### Results for crystals of three elements: effective hole mass, band gap and effective electron mass

Using GPAW at the rSCAN level, we calculated the effective hole mass, band gap and effective electron mass of 11 crystals of three elements. The results are tabulated below. The geometries used here were obtained from an earlier relaxation with r2SCAN+D3(BJ). Unlike the other columns, the mean atomic mass requires no calculation, as it is fixed by the formula.

```
crystal  structure  hole mass (mₑ)  band gap (eV)  electron mass (mₑ)  mean atomic mass (u)
In2TeSe        R3m            0.19           0.53                 0.1                   109
ScAlSe3       P3m1            0.50           1.75                 0.6                    62
BiClO       P4/nmm            1.01           2.97                 0.4                    87
Al2TeSe      P-6m2            0.43           1.16                 0.6                    65
Al2TeSe        R3m            0.43           1.23                 0.4                    65
Ga2TeSe        R3m            0.30           0.88                 0.1                    87
Ga2TeSe      P-6m2            0.21           0.47                 0.1                    87
AlInTe2      P-6m2            0.31           0.99                 0.4                    99
GaInTe2      P-6m2            0.23           0.61                 0.3                   110
In2TeSe     P6_3mc            0.18           0.54                 0.1                   109
Mo2Se3S       P3m1            0.89           0.81                 0.7                    77
```

Crystals with a larger band gap generally have a larger effective hole mass as well, although the trend is not without exceptions. The tendency does not hold for Al2TeSe (P-6m2) and Mo2Se3S. The band gap is 1.16 eV for Al2TeSe (P-6m2) and 0.81 eV for Mo2Se3S, while the effective hole mass is 0.43 mₑ and 0.89 mₑ respectively, so the effective hole mass of Al2TeSe (P-6m2) is smaller. For the 8 entries that contain tellurium, the mean band gap comes to 0.80 eV. For all other entries it is 1.84 eV.